**Table of change in volume per atom and distance to the site's neighbours for point defects in crystals that contain indium**

This table lists change in volume per atom and distance to the site's neighbours for 19 point defects in crystals that contain indium. All values were calculated with PBE in Quantum ESPRESSO.

| crystal | crystal structure | defect | change in volume (%) | mean distance to neighbours (Å) |
|---|---|---|---|---|
| LaIn3 | Cu3Au type | Ca-doped, cell of 32 atoms | -0.29 | 3.362 |
| Sc3In | P6_3/mmc | 25% Pb | 0.54 | 3.216 |
| In7Au4Sn | P-43m | Pb-doped, cell of 24 atoms | 1.35 | 2.980 |
| In2SbP | Pmm2 | 25% Te | 2.06 | 2.958 |
| GaIn5SbP5 | P3m1 | 20% Se | 5.14 | 2.768 |
| AlInS3 | R-3 | Cl-doped, cell of 30 atoms | 2.14 | 2.765 |
| InB2P3 | R3 | 25% Sn | 11.09 | 2.683 |
| InBSb2 | P-4m2 | 25% Zn | -3.80 | 2.664 |
| Y2ScInN4 | Pmmm | Si-doped, cell of 32 atoms | 5.66 | 2.633 |
| InAlSb2 | R3m | As-doped, cell of 28 atoms | -1.63 | 2.615 |
| GaInSbP | P3m1 | 25% Sn | 3.69 | 2.596 |
| Al2Ga2InSb5 | R3m | 20% Ge | -4.00 | 2.571 |
| In5AgS8 | F-43m | 20% Zn | -3.65 | 2.560 |
| YIn3N4 | Pm-3m | C-doped, cell of 32 atoms | 0.62 | 2.391 |
| In2TeC | R3m | N-doped, cell of 28 atoms | 0.40 | 2.331 |
| Cs2NaInF6 | Fm-3m | Ca-doped, cell of 40 atoms | 1.40 | 2.305 |
| GaIn2N3 | P3m1 | 8.33% Pb | 1.22 | 2.231 |
| AlGa2InO6 | R3 | Zn-doped, cell of 40 atoms | -1.05 | 2.166 |
| Al4GaInN6 | P3m1 | Ti-doped, cell of 48 atoms | 1.04 | 1.989 |

Knowing the distance to the site's neighbours of a crystal here says little about its change in volume per atom. The distance to the site's neighbours ranges from 1.989 Å for Ti-doped Al4GaInN6 to 3.362 Å for Ca-doped LaIn3.